Calculations with LDA in SIESTA gave the densities of states near the Fermi level of 10 crystals of space group P3m1, which are collected in the table below. The mean atomic mass given in the table was not a result of the calculations but followed from the chemical formula.

| crystal | mean atomic mass (u) | DOS within 0.2 eV of the Fermi level (states/eV per atom) |
|---|---|---|
| Sn2Te3Se | 117 | 0.55 |
| ReMoSe2S2 | 84 | 0.46 |
| TiWSe3S | 83 | 0.23 |
| Ge2Se3S | 69 | 0.26 |
| Na2Ga2TeSe3 | 69 | 0.20 |
| VReSeS3 | 69 | 0.93 |
| Nb2MoCN2 | 54 | 0.51 |
| Al3SbN2 | 38 | 0.20 |
| Al3AsN2 | 31 | 0.19 |
| Al3PN2 | 23 | 0.13 |

On the whole, where the mean atomic mass was higher, the density of states near the Fermi level was higher too. This tendency did not hold for ReMoSe2S2 and VReSeS3. Although ReMoSe2S2 had the higher mean atomic mass (84 u against 69 u), its density of states near the Fermi level of 0.46 states/eV per atom was lower than the 0.93 states/eV per atom of VReSeS3. The highest density of states near the Fermi level in the table was that of VReSeS3 (0.93 states/eV per atom), and the lowest was that of Al3PN2 (0.13 states/eV per atom).